This table covers 16 single layers. Its columns give the mean nearest-neighbour distance and band gap. The numbers come from PBE calculations run in GPAW.

| crystal | mean nearest-neighbour distance (Å) | band gap (eV) |
|---|---|---|
| PbSb2Te4 | 3.102 | 0.775 |
| SnBiSbSe4 | 2.911 | 0.538 |
| Pb4Se3S | 2.789 | 1.302 |
| In2Sb2TeSe5 | 2.782 | 0.406 |
| Sn4Te4Se3S | 2.776 | 0.000 |
| TaIrTe4 | 2.708 | 0.000 |
| AlGa2Sb3Se9 | 2.664 | 0.572 |
| PdBr2 | 2.663 | 0.000 |
| Zr3Se4S2 | 2.624 | 0.632 |
| TiSn2Se5S | 2.613 | 0.000 |
| CuTe | 2.611 | 0.000 |
| HfNb3S8 | 2.493 | 0.000 |
| PtSn2SeS5 | 2.457 | 1.931 |
| W3Se2S4 | 2.446 | 1.735 |
| ReWMo2S8 | 2.398 | 0.000 |
| TiPtSeS3 | 2.391 | 0.820 |

The mean nearest-neighbour distance and the band gap do not follow each other in any clear way. Knowing one does not tell you the other in this table. The mean nearest-neighbour distance hardly differs between ReWMo2S8 (2.398 Å) and TiPtSeS3 (2.391 Å). The band gap differs clearly: 0.000 eV for ReWMo2S8, 0.820 eV for TiPtSeS3. The table contains 10 crystals that contain selenium. For these, the mean band gap comes to 0.794 eV. For all others it comes to 0.129 eV.